### Computed mean nearest-neighbour distance and surface energy for films that contain arsenic

This table holds mean nearest-neighbour distance and surface energy for 6 films that contain arsenic, all calculated in MACE at the MACE-MPA-0 level.

| crystal | crystal structure | film | mean nearest-neighbour distance (Å) | surface energy (J/m²) |
|---|---|---|---|---|
| Ga2AgAsSe2(100) | I-4m2 | 10.0 Å | 2.4776 | 0.368 |
| Ga3Sb2As(110) | Cmc2_1 | 12.4 Å | 2.5391 | 0.405 |
| Ga3SbAsP(11-20) | P3m1 | 8.1 Å | 2.4446 | 0.466 |
| AlGaInAs3(10-10) | P6_3mc | 10.6 Å | 2.5029 | 0.471 |
| Al2GaAs3(100) | I-4m2 | 4.0 Å | 2.4409 | 0.596 |
| Al3AsN2(100) | Imm2 | 8.2 Å | 1.9747 | 1.094 |

Crystals with a larger mean nearest-neighbour distance mostly have a lower surface energy. An exception: Ga3Sb2As(110) has a larger mean nearest-neighbour distance than Ga2AgAsSe2(100) (2.5391 Å, 2.4776 Å), while its surface energy of 0.405 J/m² is higher than the 0.368 J/m² of Ga2AgAsSe2(100). Ga3Sb2As(110) has the largest mean nearest-neighbour distance, 2.5391 Å. Al3AsN2(100) has the smallest, 1.9747 Å.